Calculated band gaps of crystals that contain silver

The table below gives band gaps for 10 crystals that contain silver, calculated with r2SCAN using GPAW 26.7.0. The crystal structures were relaxed beforehand with a different method, PBE. The mean atomic mass is included for reference. It follows from the formula and involves no calculation of the crystal.

| crystal | structure | band gap (eV) | mean atomic mass (u) |
|---|---|---|---|
| Y2MgAg2Sn | P3m1 | 0.00 | 89.43 |
| Na4Ag2SbAs | Amm2 | 0.96 | 63.05 |
| InCuAgPd | P3m1 | 0.00 | 98.16 |
| LiCuAgTeS3I | P1 | 1.26 | 66.13 |
| Li2AgSn | F-43m | 0.00 | 60.12 |
| AgIr3 | Cu3Au type | 0.00 | 171.13 |
| FeCoAgPb | F-43m | 0.00 | 107.46 |
| Ag2P2TeS5 | Cm | 1.29 | 56.56 |
| NaLi4Ag3S4 | P-43m | 1.47 | 41.88 |
| Cs2InAgBr6 | Fm-3m | 0.70 | 96.79 |

As a rule, the mean atomic mass is lower where the band gap is larger. This is a tendency, not a strict law. Compare Cs2InAgBr6 with Li2AgSn. Although Cs2InAgBr6 has the larger band gap (0.70 eV, against 0.00 eV), its mean atomic mass of 96.79 u is higher than the 60.12 u of Li2AgSn. The mean band gap is 1.34 eV among the 3 crystals that contain sulfur and 0.24 eV among the others.